# Calculated band gaps of crystals that contain gallium

This table gives the band gaps of 7 crystals that contain gallium, as obtained from revPBE0 calculations carried out in VASP 6.6.1. The crystal structures used here had been relaxed beforehand with r2SCAN. No calculation is needed for the mean atomic mass, which follows from the formula.

| crystal | structure | mean atomic mass (u) | band gap (eV) |
|---|---|---|---|
| GaO | I4/mmm | 42.9 | 3.548 |
| GaN | NiAs type | 41.9 | 3.429 |
| GaN | wurtzite | 41.9 | 3.938 |
| GaN | zinc blende | 41.9 | 3.749 |
| GaAgHg2Te4 | I-42m | 136.1 | 1.175 |
| GaN | P4_2/mnm | 41.9 | 3.922 |
| Ga3In2As5 | Imm2 | 81.3 | 1.372 |

Looking down the table, one sees that the band gap mostly runs opposite to the mean atomic mass: crystals with a higher mean atomic mass usually have a smaller band gap. The trend does not hold for GaO and GaN (NiAs type). Although GaO has the higher mean atomic mass of the two (42.9 u against 41.9 u), its band gap is larger than that of GaN (NiAs type) (3.548 eV against 3.429 eV). The mean band gap is 3.760 eV for the 4 crystals that contain nitrogen and 2.032 eV for all other entries. At the two ends of the range in band gap are GaN (wurtzite), with 3.938 eV, and GaAgHg2Te4, with 1.175 eV.